### Table of density of states near the Fermi level and volume per atom for crystals of two elements

I ran PBEsol calculations in VASP for 15 crystals of two elements, and the table collects their density of states near the Fermi level and volume per atom.

| crystal | structure | DOS within 0.2 eV of the Fermi level (states/eV per atom) | volume per atom (Å³) |
|---|---|---|---|
| TiO | NiAs type | 0.400 | 9.4 |
| AlCu3 | P-6m2 | 0.212 | 12.3 |
| Si2C | I4_1/amd | 0.221 | 12.9 |
| Fe2Pt | P-3m1 | 1.112 | 13.0 |
| LiPt8 | I4/mmm | 1.010 | 14.6 |
| RuMo7 | Im-3m | 0.990 | 15.1 |
| Ti2V | P-6m2 | 1.412 | 15.3 |
| Ta3Ge | Cu3Au type | 0.884 | 16.8 |
| ZnCd | CsCl type | 0.364 | 18.0 |
| PtGe | P-6m2 | 0.197 | 18.2 |
| Sb4C3 | R-3m | 0.247 | 18.3 |
| IrSi | wurtzite | 0.519 | 18.7 |
| In4Pd | C2/m | 0.374 | 22.5 |
| Si3Sn | P3m1 | 0.101 | 23.3 |
| GdSn3 | Cu3Au type | 0.662 | 25.1 |

Knowing the volume per atom of a crystal here tells you little about its density of states near the Fermi level. I would not tell Si2C and Fe2Pt apart by volume per atom (12.9 Å³ and 13.0 Å³), but their density of states near the Fermi level values, 0.221 states/eV per atom and 1.112 states/eV per atom, differ clearly.